Mean nearest-neighbour distance and work function in films that contain silicon, calculated values

The table lists the mean nearest-neighbour distance and work function of 9 films that contain silicon, calculated with r2SCAN in the unnamed plane-wave code.

```
crystal             crystal structure                     film  mean nearest-neighbour distance (Å)  work function (eV)
SiC(11-20)                        R3m                    4.6 Å                                 1.71                 5.1
CoIrSiGe(100)                    P2_1                   18.4 Å                                 2.32                 4.6
CoNi2RuSi2Ge2(001)                  –   9 Å, Ru at the surface                                 2.35                 4.5
ThRhSi3(100)                     I4mm                    4.2 Å                                 2.54                 4.4
TaWSi4(010)                         –   8 Å, Si at the surface                                 2.53                 4.3
Pt2Si3(0001)                 P6_3/mmc                    6.0 Å                                 2.41                 4.3
CaCo2Si2(100)                  I4/mmm                    7.7 Å                                 2.37                 4.1
LaRhSi3(100)                     I4mm                    8.5 Å                                 2.53                 4.0
ZrTiSi2(100)                        –  10 Å, Zr at the surface                                 2.55                 3.5
```

At 5.1 eV, the work function of SiC(11-20) is the largest in the table. That of ZrTiSi2(100), at 3.5 eV, is the smallest. The work function mostly falls as the mean nearest-neighbour distance rises across the table. ThRhSi3(100) runs against this: its mean nearest-neighbour distance is larger than that of CaCo2Si2(100) (2.54 Å against 2.37 Å), yet its work function is larger (4.4 eV against 4.1 eV). A near match in mean nearest-neighbour distance (2.54 Å for ThRhSi3(100), 2.55 Å for ZrTiSi2(100)) comes with a clear gap in work function (4.4 eV against 3.5 eV).